**Shear modulus, density and volume per atom of crystals of 5 elements**

Below are the shear modulus, density and volume per atom of 12 crystals of 5 elements. The values are results of PET-MAD-S 1.6 calculations carried out with UPET.

| crystal | shear modulus (GPa) | density (g/cm³) | volume per atom (Å³) |
|---|---|---|---|
| Ti2Al2RhIrRu2 (I4mm) | 109.1 | 9.557 | 14.052 |
| Zr2HfTi2NbN6 (Amm2) | 113.3 | 7.894 | 11.107 |
| ScZr2HfCu4Si8 (I4mm) | 84.7 | 5.969 | 15.383 |
| Zn3Cd3Te4SeS (P1) | 18.6 | 5.511 | 28.996 |
| Si3Ge4SnPbC (Cm) | 37.2 | 5.483 | 21.583 |
| Na4Ag4Te2SeS (I4mm) | 15.3 | 5.295 | 23.249 |
| Al2In4SbAs3P2 (P1) | 30.1 | 4.815 | 26.487 |
| CsK3Ag2BiSb (Pm) | 7.8 | 4.452 | 37.142 |
| Na2HgSnTe2S2 (Fmm2) | 6.7 | 4.386 | 32.400 |
| Al3Ga2InP2N4 (Cm) | 70.9 | 4.366 | 14.363 |
| Al3InSb2AsP (Pmm2) | 30.4 | 4.244 | 26.661 |
| CsRbInAgCl6 (F-43m) | 13.0 | 3.783 | 28.694 |

For most crystals in the table, a larger volume per atom corresponds to a lower shear modulus. One exception is Al3InSb2AsP. Its volume per atom is larger than that of Na4Ag4Te2SeS (26.661 Å³ against 23.249 Å³), but its shear modulus, 30.4 GPa, is higher than that of Na4Ag4Te2SeS, 15.3 GPa.